Refractive index at 589 nm and extinction coefficient at 589 nm calculated for crystals of space group I4/mmm

This table reports the refractive index at 589 nm and extinction coefficient at 589 nm of 6 crystals of space group I4/mmm, calculated with TASK using VASP. Prior to computing the properties, each structure was relaxed with r2SCAN. The column of mean atomic masses is derived from the formulas rather than computed.

| crystal | mean atomic mass (u) | refractive index at 589 nm | extinction coefficient at 589 nm |
|---|---|---|---|
| Ba2PdPbO4 | 82 | 3.5 | 0.90 |
| VPt8 | 179 | 2.6 | 5.53 |
| Ba3PdO4 | 73 | 2.2 | 0.00 |
| VAg8 | 102 | 1.6 | 4.51 |
| Ti3Bi4O12 | 62 | 2.5 | 0.00 |
| PdPb3O4 | 99 | 3.9 | 0.83 |

Of all entries, VAg8 has the lowest refractive index at 589 nm at 1.6, whereas PdPb3O4 reaches 3.9, the highest refractive index at 589 nm listed. Comparing the refractive index at 589 nm with the mean atomic mass across the table reveals no systematic trend. On average, crystals that contain palladium (3 of them) show a refractive index at 589 nm of 3.2, and the others one of 2.2.